The net spin moment per atom and ionisation energy of 8 single layers fill the table below. None of these numbers is measured. CP2K computes them all with LDA.

| crystal | net moment per atom (μB) | ionisation energy (eV) |
|---|---|---|
| CrSiTe3 | 0.600 | 5.2 |
| MnI2 | 1.667 | 5.5 |
| CrI3 | 0.750 | 5.8 |
| CrCl3 | 0.750 | 6.5 |
| CrBrO | 1.000 | 5.2 |
| CrGeTe3 | 0.600 | 5.2 |
| CrSBr | 1.000 | 5.8 |
| CrGaS2Br2 | 0.500 | 5.9 |

MnI2 has the largest net spin moment per atom in the table, 1.667 μB, while CrGaS2Br2 has the smallest, 0.500 μB. The net spin moments per atom scatter without a clear trend when we order the crystals by ionisation energy.